### Calculated band gaps of crystals that contain oxygen

The table lists the band gaps of 10 crystals that contain oxygen, as calculated with HSE06 in the unnamed plane-wave code. Before the values were calculated, the structures were relaxed with PBE. The mean atomic mass in the table is not a result of the calculations but follows from the formula.

```
crystal	structure	mean atomic mass (u)	band gap (eV)
RbPH2O4	P2_1/m	22.81	6.728
LuClO	P4/nmm	75.47	5.986
ScTaO4	C2/c	48.32	5.393
TiSi3O8	Immm	21.68	3.587
CaLi2Mn3O8	R-3m	24.77	3.431
Ce2ZrZnO6	Fm-3m	53.28	3.352
PbTiO3	P4mm	60.61	3.301
HfMoO5	I4mm	50.63	2.264
Na2Nb2S3O3	R3	37.60	1.875
NaTaH3O	P-1	37.16	0.000
```

The band gap does not follow the mean atomic mass in any clear way here. For RbPH2O4 a band gap of 6.728 eV was obtained, the largest in the set, and for NaTaH3O one of 0.000 eV, the smallest.